### Values of maximum atomic spin moment, band gap on the k-point mesh and formation energy in crystals that contain caesium

The table lists the maximum atomic spin moment, band gap on the k-point mesh and formation energy of 14 crystals that contain caesium, calculated with PBE+U in VASP 6.6.1. Gaps under 0.1 eV are given as zero.

```
crystal,max. spin moment of an atom (μB),gap on the k-point mesh (eV),formation energy (eV/atom)
CsRbV2F8 (P4/nmm),1.89,2.44,-3.22
CsTi3VO9 (Pmn2_1),0.00,1.61,-3.06
CsNa3Mn2F12 (P-4m2),2.97,3.22,-2.79
CsVO2F2 (Pnma),0.00,3.56,-2.74
CsKNiF4 (P4/mmm),1.83,5.06,-2.72
Cs2LiCo3F12 (C2/m),3.26,1.96,-2.60
CsNb2CoO7 (Pmc2_1),3.00,1.07,-2.45
CsVWO6 (Imma),0.00,1.80,-2.33
Cs2V4CrO13 (Cm),2.03,0.99,-2.31
Cs2VCuO4 (Cmc2_1),0.00,1.99,-2.00
CsMn3MoO9 (P-6c2),3.50,0.00,-1.77
Cs3Cr5O9 (P31m),3.11,1.14,-1.74
CsRbMnO2 (P2_12_12_1),4.43,0.49,-1.51
CsRb2EuBi4 (Cmcm),6.77,0.00,-0.31
```

CsRb2EuBi4 has the highest formation energy in the table (-0.31 eV/atom), and CsRbV2F8 has the lowest formation energy (-3.22 eV/atom). Crystals with a larger band gap on the k-point mesh tend to have a lower formation energy. Compare CsKNiF4 and CsRbV2F8: band gap on the k-point mesh 5.06 eV and 2.44 eV, formation energy -2.72 eV/atom and -3.22 eV/atom. Despite the larger band gap on the k-point mesh, CsKNiF4 has the higher formation energy. Averaged over the 5 crystals that contain fluorine, the formation energy is -2.81 eV/atom, against -1.94 eV/atom for the rest.